# Point defects in crystals that contain sulfur compared by defect formation energy, density of states near the Fermi level and maximum shift of a host atom

We calculated the defect formation energy, density of states near the Fermi level and maximum shift of a host atom of 11 point defects in crystals that contain sulfur with r2SCAN+D3(BJ), using the unnamed code, and collect the values below.

```
crystal     crystal structure                                             defect  defect formation energy (eV)  DOS within 0.4 eV of the Fermi level (states/eV per atom)  max. shift of a host atom (Å)
NbW3S8                   Pmm2                  Li interstitial, cell of 25 atoms                          -2.1                                                       0.13                            0.1
Hf2TeSe2S                  Pm                 S-on-Te antisite, cell of 24 atoms                          -1.3                                                       0.03                            0.1
HfNb2SnS8                P3m1                  Nb interstitial, cell of 49 atoms                          -1.3                                                       0.35                            2.9
TaWSe3S                  P3m1                  Cu interstitial, cell of 25 atoms                           0.5                                                       0.25                            0.1
TaSn2Se4S2               P3m1         Se vacancy (site 2 of 4), cell of 35 atoms                           1.7                                                       0.25                            0.7
PtTeS                   P-3m1   S-on-Pt antisite (next to 6 S), cell of 24 atoms                           2.0                                                       0.32                            0.5
TaWMo2S8                 Imm2          S vacancy (site 2 of 4), cell of 23 atoms                           3.5                                                       0.28                            0.1
Hf2Te3S                  C2/m  Hf-on-Te antisite (site 2 of 3), cell of 36 atoms                           4.3                                                       0.32                            0.4
TiTaMo2S8                Pmm2   S-on-Mo antisite (site 1 of 2), cell of 24 atoms                           4.5                                                       0.43                            0.2
ReMo3Se2S6                 Cm         Mo vacancy (site 2 of 3), cell of 23 atoms                           5.8                                                       0.37                            0.5
NbWMo2S8                 Imm2                       Mo vacancy, cell of 23 atoms                           6.5                                                       0.37                            0.6
```

No crystal in the table exceeds the defect formation energy of the Mo vacancy in NbWMo2S8, and none falls below that of the Li interstitial in NbW3S8. The table shows a tendency for the density of states near the Fermi level to rise along with the defect formation energy. Compare the S vacancy in TaWMo2S8 and the Nb interstitial in HfNb2SnS8: the defect formation energy is 3.5 eV for the S vacancy in TaWMo2S8 and -1.3 eV for the Nb interstitial in HfNb2SnS8, while the density of states near the Fermi level is 0.28 states/eV per atom and 0.35 states/eV per atom. Against the tendency, the density of states near the Fermi level of the S vacancy in TaWMo2S8 is lower. The mean defect formation energy is 5.1 eV for the 4 crystals that contain molybdenum and 0.5 eV for the remaining ones.

All defects are treated as neutral. Their energies refer to exchange of atoms with the pure elements.